The table below lists the density, minimum direct gap and mean nearest-neighbour distance of 15 crystals that contain tin, which I calculated with PBE in VASP. Mean atomic masses are taken from the formulas, not from the calculations.

| crystal | density (g/cm³) | minimum direct gap (eV) | mean atomic mass (u) | mean nearest-neighbour distance (Å) |
|---|---|---|---|---|
| HfSn3O8 (P-4m2) | 7.8 | 1.221 | 55.2 | 2.0500 |
| Ba3ZrSn2O9 (P4/mmm) | 6.6 | 1.555 | 59.0 | 2.2632 |
| HfSn3F10 (Pmmm) | 6.1 | 2.413 | 51.8 | 2.3325 |
| Ba2SrZr2SnO9 (P3m1) | 6.0 | 4.069 | 53.8 | 2.2615 |
| Zn2SiSnN4 (Pc) | 5.7 | 1.202 | 41.7 | 1.9011 |
| SrSnN2 (P4/nmm) | 5.7 | 0.816 | 58.6 | 2.1919 |
| SnPb2S4 (Ama2) | 5.7 | 1.836 | 94.5 | 2.5668 |
| TiSnO4 (Cmmm) | 5.5 | 1.609 | 38.4 | 2.0011 |
| SrSc2SnO6 (R32) | 4.9 | 1.395 | 39.2 | 2.0520 |
| Mg2GeSnN4 (Pc) | 4.7 | 1.698 | 37.0 | 1.9833 |
| SnPbCl4 (R-3m) | 4.5 | 3.160 | 78.0 | 3.0203 |
| ZnSnO3 (Ibam) | 4.3 | 1.431 | 46.4 | 1.9701 |
| CsSnI3 (cubic perovskite) | 4.2 | 0.502 | 126.5 | 3.4129 |
| Zn4SnS5 (I-4m2) | 4.0 | 1.443 | 54.1 | 2.4107 |
| Rb2SrSnIBr5 (Pmmm) | 3.4 | 1.415 | 90.4 | 3.1939 |

No crystal in the table exceeds CsSnI3 in mean nearest-neighbour distance (3.4129 Å), and none falls below Zn2SiSnN4 (1.9011 Å). Sorting the table by mean atomic mass puts most crystals in a similar order by mean nearest-neighbour distance, so a higher mean atomic mass usually means a larger mean nearest-neighbour distance. An example against the trend: HfSn3O8 has a higher mean atomic mass than HfSn3F10, 55.2 u compared with 51.8 u, and still a smaller mean nearest-neighbour distance, 2.0500 Å compared with 2.3325 Å. Ba3ZrSn2O9 and Zn4SnS5 are a second exception: Ba3ZrSn2O9 has the higher mean atomic mass (59.0 u against 54.1 u), yet its mean nearest-neighbour distance of 2.2632 Å is smaller than the 2.4107 Å of Zn4SnS5. Measured volumes are usually slightly smaller than those from PBE, so measured densities are usually slightly higher.